Computed band gap and effective hole mass for crystals of two elements

We calculated the band gap and effective hole mass of 6 crystals of two elements with PBEsol, using GPAW 26.7.0 with local orbitals, and collected the results in the table below. The structures come from an earlier relaxation with r2SCAN. Mean atomic masses were taken from the formulas rather than calculated.

| crystal | structure | band gap (eV) | mean atomic mass (u) | hole mass (mₑ) |
|---|---|---|---|---|
| SiGe | C2/c | 0.51 | 50 | 0.15 |
| BSb | zinc blende | 0.75 | 66 | 0.21 |
| BAs | zinc blende | 1.17 | 43 | 0.23 |
| BP | zinc blende | 1.26 | 21 | 0.28 |
| CdS | P6_3mc | 0.98 | 72 | 0.28 |
| ZnS | P6_3mc | 2.03 | 49 | 0.38 |

There is a clear tendency here. Where the effective hole mass is larger, the band gap is usually larger too. CdS and BAs run the other way. The effective hole mass of CdS, at 0.28 mₑ, is larger than the 0.23 mₑ of BAs, yet the band gap of CdS is smaller, at 0.98 eV against 1.17 eV. Here is a series in which a single element moves down its group: BP 1.26 eV, BAs 1.17 eV, BSb 0.75 eV. The band gap goes down at every step.